# Crystals of space group P-3m1: volume per atom and density

The rows hold 13 crystals of space group P-3m1. Their volume per atom and density are calculated values, obtained with PET-OMat-S in UPET 0.3.1. The mean atomic mass is not a calculated result. It follows from the formula.

| crystal | volume per atom (Å³) | density (g/cm³) | mean atomic mass (u) |
|---|---|---|---|
| Cr2NiO3 | 10.43 | 5.593 | 35.11 |
| TiFeS2 | 14.42 | 4.831 | 41.96 |
| TiAl2Co3 | 12.08 | 6.384 | 46.44 |
| InBP2 | 18.04 | 4.317 | 46.89 |
| AlCo3 | 11.55 | 7.321 | 50.95 |
| CrMoP2 | 13.51 | 6.449 | 52.47 |
| ZrMo3N4 | 10.59 | 8.525 | 54.39 |
| LuF3 | 13.83 | 6.965 | 57.99 |
| ReW2O9 | 14.16 | 6.821 | 58.16 |
| BaCa2As2 | 33.51 | 3.640 | 73.47 |
| Ge2Sn | 28.05 | 5.210 | 87.99 |
| SrCd2As2 | 26.48 | 5.797 | 92.46 |
| MgPb2Se3 | 26.89 | 6.952 | 112.60 |

Sort the rows by mean atomic mass, and the volume per atom mostly rises along with it. One exception is ZrMo3N4. Its mean atomic mass is higher than that of TiFeS2, 54.39 u against 41.96 u. Yet its volume per atom is smaller, 10.59 Å³ against 14.42 Å³. A further exception: LuF3 has a higher mean atomic mass than InBP2 (57.99 u vs. 46.89 u), but its volume per atom is smaller (13.83 Å³ vs. 18.04 Å³). The volume per atom of BaCa2As2 is the largest here, at 33.51 Å³. That of Cr2NiO3 is the smallest, at 10.43 Å³.